Volume per atom, formation energy and density of crystals of space group Amm2, as calculated

What you see in the table are the volume per atom, formation energy and density of 6 crystals of space group Amm2, calculated with PBE using CP2K 2026.2. Keep in mind that the mean atomic mass comes from the formula, not from the calculations. Keep in mind that volumes from PBE are usually slightly larger than measured ones, which makes the densities slightly too low.

```
crystal    mean atomic mass (u)  volume per atom (Å³)  formation energy (eV/atom)  density (g/cm³)
Ta3NbO10                  56.84                 17.44                      −2.811              5.4
Ni5PtSi3                  63.64                 12.07                      −0.518              8.8
AlIn3As4                  83.89                 28.18                      −0.290              4.9
BaSrRu2O6                 52.31                 13.06                      −1.687              6.7
AlIn3P4                   61.92                 25.12                      −0.355              4.1
AlIn3Sb4                 107.31                 35.20                      −0.144              5.1
```

As a rough pattern, crystals with a larger volume per atom tend to have a lower density, though not every pair follows it. Not every pair fits. For AlIn3Sb4 the volume per atom is 35.20 Å³ and for AlIn3P4 it is 25.12 Å³, so AlIn3Sb4 is ahead there. Its density, however, is higher: 5.1 g/cm³ for AlIn3Sb4, 4.1 g/cm³ for AlIn3P4. The mean atomic mass of AlIn3Sb4 is 107.31 u, against 61.92 u for AlIn3P4. That is why AlIn3Sb4 is denser even though its atoms take up more room, since density is just mean atomic mass divided by volume per atom. The volume per atom is largest for AlIn3Sb4 (35.20 Å³) and smallest for Ni5PtSi3 (12.07 Å³).